Results for films with (10-10) faces: density of states near the Fermi level and work function

This table contains density of states near the Fermi level and work function of 6 films with (10-10) faces. The values come from PBEsol calculations run in SIESTA 5.4.2. The geometries were taken from a previous relaxation with LDA.

```
crystal        crystal structure    film  DOS within 0.2 eV of the Fermi level (states/eV per atom)  work function (eV)
ScRuGe(10-10)              P-62m  17.8 Å                                                       0.49                 3.6
NbSiC2(10-10)             P6_3mc  13.7 Å                                                       0.40                 3.5
Pd2Si(10-10)               P-62m  16.7 Å                                                       0.21                 4.7
NiCu(10-10)                 R-3m   4.2 Å                                                       1.33                 4.9
MoP(10-10)             NiAs type  11.0 Å                                                       0.48                 4.8
NiPt(10-10)                 R-3m   5.4 Å                                                       1.62                 5.2
```

NiPt(10-10) has the highest density of states near the Fermi level, at 1.62 states/eV per atom. Pd2Si(10-10) has the lowest, at 0.21 states/eV per atom. A higher density of states near the Fermi level mostly goes with a larger work function in this table. ScRuGe(10-10) and Pd2Si(10-10) do not follow this tendency. ScRuGe(10-10) has the higher density of states near the Fermi level (0.49 states/eV per atom against 0.21 states/eV per atom), but its work function is smaller (3.6 eV against 4.7 eV).